## Transverse speed of sound, elastic constant C33 and volume per atom of crystals of two elements

For this table I ran UPET 0.3.1 with PET-OMat-S on 14 crystals of two elements and took their transverse speed of sound, elastic constant C33 and volume per atom from the output.

| crystal | structure | transverse speed of sound (km/s) | C33 (GPa) | volume per atom (Å³) |
|---|---|---|---|---|
| SiC | P6_3mc | 7.64 | 531.49 | 10.49 |
| SiC | P-6m2 | 7.93 | 853.42 | 11.12 |
| Co5Cu3 | P-6m2 | 2.84 | 306.54 | 11.20 |
| Mn2Ni | I4/mmm | 2.64 | 228.60 | 11.32 |
| NiCu4 | R-3m | 2.58 | 272.39 | 11.53 |
| TaC | WC type | 3.03 | 659.02 | 11.61 |
| Mn3Co | P4/mmm | 2.79 | 151.49 | 11.90 |
| Nb2C | CdI2 type | 3.30 | 392.82 | 14.30 |
| Li9Si4 | P6_3/mmc | 4.44 | 125.50 | 14.88 |
| WO3 | P6/mmm | 4.24 | 541.87 | 15.65 |
| NbAl5 | P6_322 | 4.50 | 209.51 | 16.31 |
| ThCo2 | P6/mmm | 1.68 | 117.78 | 17.86 |
| In2Ni | I4/mcm | 1.59 | 54.07 | 19.04 |
| Tl2Pt | I4/mcm | 1.11 | 115.00 | 23.53 |

- There is a loose tendency for crystals with a higher transverse speed of sound to have a higher elastic constant C33 too.
- Compare Li9Si4 with Co5Cu3. The transverse speed of sound of Li9Si4 is 4.44 km/s, that of Co5Cu3 2.84 km/s, but the elastic constant C33 of Li9Si4, 125.50 GPa, is lower than that of Co5Cu3, 306.54 GPa.
- For the 3 crystals that contain silicon I get a mean transverse speed of sound of 6.67 km/s, against 2.75 km/s for all the others.
- SiC (P-6m2) comes out on top in transverse speed of sound at 7.93 km/s, while Tl2Pt sits at the bottom with 1.11 km/s.